Volume per atom and maximum atomic spin moment calculated for crystals that contain manganese

The following table reports calculated volume per atom and maximum atomic spin moment for 10 crystals that contain manganese, obtained with PBE in VASP.

| crystal | structure | volume per atom (Å³) | max. spin moment of an atom (μB) |
|---|---|---|---|
| MgMnGe | P4/nmm | 16.4 | 2.2 |
| Mg3Mn4Al2 | P-1 | 15.9 | 2.8 |
| MnSnSb | Fddd | 20.6 | 2.9 |
| Y4MnFe2B6 | R-3m | 14.1 | 3.7 |
| MnFePd | Cm | 13.2 | 2.8 |
| NbMnFe4 | P-6m2 | 12.7 | 3.3 |
| V3MnAs2 | Pm | 14.3 | 3.1 |
| Mn5Pd15B | P4mm | 14.9 | 4.1 |
| MnFe2GeB | I4/mcm | 11.5 | 2.7 |
| CaMnSb2 | I4/mmm | 25.2 | 3.4 |

Among the crystals considered, CaMnSb2 has the largest volume per atom (25.2 Å³), whereas MnFe2GeB has the smallest volume per atom (11.5 Å³). The maximum atomic spin moment does not follow the volume per atom in any clear way across the table. Volumes obtained with PBE are usually slightly larger than measured ones, which makes the densities slightly too low.